Unnamed-code calculations with LDA gave the volume per atom and density of the 10 crystals that contain nitrogen set out in the table. Expect the LDA densities to be slightly high, since the volumes usually come out slightly small.

```
crystal,structure,volume per atom (Å³),density (g/cm³)
MnN,I4/mmm,8.06,7.103
HfTiVN3,P3m1,9.51,9.289
Mn4N,Pm-3m,9.66,8.040
MoN,P6_3mc,9.66,9.447
W3Mo5N8,Pm,9.71,12.223
AlN,wurtzite,10.21,3.333
NbWCN,Fdd2,10.33,12.171
Hf3MoN4,Pmn2_1,10.95,13.028
HfN,rock salt,11.15,14.335
TaN,wurtzite,12.54,12.912
```

Volume per atom and density broadly go together here: a larger volume per atom usually comes with a higher density. It does not hold for AlN against HfTiVN3: volume per atom 10.21 Å³ against 9.51 Å³, but density 3.333 g/cm³ against 9.289 g/cm³, so the density of AlN is lower. Density = mean atomic mass / volume per atom. Taking mass in u and volume in Å³, the factor 1.6605 gives g/cm³. Nearly matching volume per atom values, 10.21 Å³ for AlN and 10.33 Å³ for NbWCN, sit alongside a clear difference in density, 3.333 g/cm³ against 12.171 g/cm³. Of the crystals listed, TaN has the largest volume per atom, at 12.54 Å³, whilst MnN has the smallest, at 8.06 Å³.